## Density and volume per atom of crystals of three elements

For 10 crystals of three elements we have calculated the density and volume per atom with PBE, and the runs were done in the unnamed code. The results are tabulated below. The mean atomic mass given in the table is simply taken from the formula of each crystal.

| crystal | structure | mean atomic mass (u) | density (g/cm³) | volume per atom (Å³) |
|---|---|---|---|---|
| Cu3Au3Sn2 | R-3m | 127.4 | 12.09 | 17.5 |
| Mn2HgPb | P4/mmm | 129.4 | 10.64 | 20.2 |
| TiTaN2 | P-6m2 | 64.2 | 10.21 | 10.4 |
| AlAg6Pb | Pmm2 | 110.2 | 9.62 | 19.0 |
| Sn3PbO8 | Cmmm | 57.6 | 7.31 | 13.1 |
| SnBi2Te4 | I-4m2 | 149.6 | 6.88 | 36.1 |
| WSi3O8 | Pmm2 | 33.0 | 6.15 | 8.9 |
| InBSb2 | P3m1 | 92.3 | 5.79 | 26.5 |
| VWO5 | I4mm | 45.0 | 4.44 | 16.8 |
| Sc4CN3 | Pm-3m | 29.2 | 4.11 | 11.8 |

Taken across the table, the crystals with the larger volume per atom mostly show the higher mean atomic mass too. InBSb2 goes against this: its volume per atom is larger than that of Cu3Au3Sn2 (26.5 Å³ against 17.5 Å³), yet its mean atomic mass is lower (92.3 u against 127.4 u). VWO5 and TiTaN2 are a further exception: VWO5 has the larger volume per atom (16.8 Å³ against 10.4 Å³), yet its mean atomic mass is lower, at 45.0 u against 64.2 u. The 3 crystals that contain oxygen have a mean volume per atom of 12.9 Å³, against 20.2 Å³ for the others. For volume per atom, the extremes are SnBi2Te4 at 36.1 Å³ and WSi3O8 at 8.9 Å³, the former being the largest and the latter the smallest in the set.